Calculated work function and surface energy of films that contain gold

This table covers 16 films that contain gold. For each, it gives the work function and surface energy. We calculated them with PBE in Quantum ESPRESSO.

| crystal | crystal structure | film | work function (eV) | surface energy (J/m²) |
|---|---|---|---|---|
| Ca6MgAu(100) | C2/m | 11.8 Å | 2.8 | 0.4 |
| AuSn2Pb2(100) | Aea2 | 13.9 Å | 3.9 | 0.4 |
| NiAuSn8(010) | C222 | 11.6 Å | 4.1 | 0.3 |
| In4AuIr(11-20) | R-3m | 4.6 Å | 4.1 | 0.7 |
| InAuSn(110) | I4mm | 9.3 Å | 4.1 | 0.3 |
| GaAu(010) | Pnma | 7.5 Å | 4.2 | 0.8 |
| CuAuSn2(010) | Imm2 | 10.7 Å | 4.4 | 0.9 |
| AuPdSn2(11-20) | P-3m1 | 8.4 Å | 4.4 | 0.8 |
| InCuAu(001) | Cmcm | 9.1 Å | 4.5 | 0.8 |
| HfGaAu(11-20) | P-6m2 | 8.9 Å | 4.6 | 1.5 |
| AgAu(11-20) | WC type | 5.9 Å | 4.6 | 0.9 |
| Cu2Au(11-20) | CdI2 type | 5.6 Å | 4.7 | 1.1 |
| CuAu(010) | C2/m | 9.6 Å | 4.7 | 1.1 |
| Al2Au(110) | antifluorite | 8.6 Å | 4.7 | 1.2 |
| Au2Pd(001) | I4/mmm | 12.1 Å | 5.1 | 1.0 |
| Au5Pt(100) | C2/m | 21.2 Å | 5.2 | 0.8 |

- The work function and the surface energy tend to rise together. A larger work function usually goes with a higher surface energy.
- Au5Pt(100) and HfGaAu(11-20) go against this trend. Au5Pt(100) has the larger work function of the two, 5.2 eV against 4.6 eV. Yet its surface energy is lower: 0.8 J/m² against 1.5 J/m².
- Au5Pt(100) has the largest work function in the table, 5.2 eV. Ca6MgAu(100) has the smallest, 2.8 eV.